This page collects 11 films with (001) faces that contain iodine together with their ionisation energy, minimum direct gap, electron affinity and mean nearest-neighbour distance, which we calculated with PBE using GPAW.

```json
[
  {"crystal": "CsI3(001)", "crystal structure": "Pnma", "film": "10.5 Å", "ionisation energy (eV)": 6.0, "minimum direct gap (eV)": 1.92, "electron affinity (eV)": 4.12, "mean nearest-neighbour distance (Å)": 3.195},
  {"crystal": "SrI2(001)", "crystal structure": "Pnma", "film": "17.0 Å", "ionisation energy (eV)": 5.9, "minimum direct gap (eV)": 2.90, "electron affinity (eV)": 3.03, "mean nearest-neighbour distance (Å)": 3.256},
  {"crystal": "TlI(001)", "crystal structure": "–", "film": "8 Å, Tl at the surface", "ionisation energy (eV)": 5.8, "minimum direct gap (eV)": 3.01, "electron affinity (eV)": 2.77, "mean nearest-neighbour distance (Å)": 3.219},
  {"crystal": "KNa2I3(001)", "crystal structure": "–", "film": "11 Å, Na at the surface", "ionisation energy (eV)": 6.1, "minimum direct gap (eV)": 3.37, "electron affinity (eV)": 2.76, "mean nearest-neighbour distance (Å)": 3.325},
  {"crystal": "NaI(001)", "crystal structure": "rock salt", "film": "12.8 Å", "ionisation energy (eV)": 6.0, "minimum direct gap (eV)": 3.70, "electron affinity (eV)": 2.32, "mean nearest-neighbour distance (Å)": 3.209},
  {"crystal": "BaI2(001)", "crystal structure": "Pnma", "film": "16.3 Å", "ionisation energy (eV)": 5.9, "minimum direct gap (eV)": 3.70, "electron affinity (eV)": 2.31, "mean nearest-neighbour distance (Å)": 3.490},
  {"crystal": "KI(001)", "crystal structure": "–", "film": "8 Å, K at the surface", "ionisation energy (eV)": 5.7, "minimum direct gap (eV)": 3.75, "electron affinity (eV)": 1.96, "mean nearest-neighbour distance (Å)": 3.463},
  {"crystal": "RbI(001)", "crystal structure": "–", "film": "8 Å, Rb at the surface", "ionisation energy (eV)": 5.6, "minimum direct gap (eV)": 3.82, "electron affinity (eV)": 1.80, "mean nearest-neighbour distance (Å)": 3.662},
  {"crystal": "Rb2KI3(001)", "crystal structure": "–", "film": "11 Å, Rb at the surface", "ionisation energy (eV)": 5.5, "minimum direct gap (eV)": 3.92, "electron affinity (eV)": 1.56, "mean nearest-neighbour distance (Å)": 3.594},
  {"crystal": "CsI(001)", "crystal structure": "–", "film": "8 Å, Cs at the surface", "ionisation energy (eV)": 5.5, "minimum direct gap (eV)": 3.98, "electron affinity (eV)": 1.47, "mean nearest-neighbour distance (Å)": 3.823},
  {"crystal": "Cs2KI3(001)", "crystal structure": "–", "film": "11 Å, Cs at the surface", "ionisation energy (eV)": 5.0, "minimum direct gap (eV)": 3.83, "electron affinity (eV)": 1.15, "mean nearest-neighbour distance (Å)": 3.598}
]
```

Of all the crystals in the table, KNa2I3(001) has the highest ionisation energy at 6.1 eV, while Cs2KI3(001) has the lowest at 5.0 eV. On the whole, the ionisation energy follows the electron affinity: where the electron affinity is larger, the ionisation energy tends to be higher too. One exception to this is SrI2(001), which has a larger electron affinity than KNa2I3(001) (3.03 eV against 2.76 eV), yet its ionisation energy of 5.9 eV is lower than the 6.1 eV of KNa2I3(001). Splitting the table helps here: the 3 crystals that contain caesium reach a mean ionisation energy of 5.5 eV, and the remaining ones 5.8 eV.